For 7 films with (10-10) faces, the table gives the ionisation energy and minimum direct gap as calculated with RPBE in SIESTA. We use crystal structures that were previously relaxed with PBE.

| crystal | crystal structure | film | ionisation energy (eV) | minimum direct gap (eV) |
|---|---|---|---|---|
| BN(10-10) | wurtzite | 13.3 Å | 6.371 | 4.670 |
| Ca2PbF6(10-10) | P-3m1 | 3.5 Å | 7.155 | 4.458 |
| MgCdSe2(10-10) | P6_3mc | 3.7 Å | 5.741 | 2.526 |
| Mg3Cd3Te2SeS3(10-10) | P31m | 19.5 Å | 5.698 | 1.757 |
| BP(10-10) | wurtzite | 16.6 Å | 4.849 | 1.504 |
| GaAs(10-10) | wurtzite | 10.6 Å | 4.737 | 1.078 |
| InN(10-10) | wurtzite | 6.2 Å | 4.997 | 0.818 |

The minimum direct gap ranges from 0.818 eV for InN(10-10) to 4.670 eV for BN(10-10). Crystals with a larger minimum direct gap tend to have a higher ionisation energy as well, although the trend is not strict. The tendency does not hold for BN(10-10) and Ca2PbF6(10-10). With a minimum direct gap of 4.670 eV, BN(10-10) exceeds Ca2PbF6(10-10) (4.458 eV) in this respect, but its ionisation energy of 6.371 eV is lower than that of Ca2PbF6(10-10), which is 7.155 eV.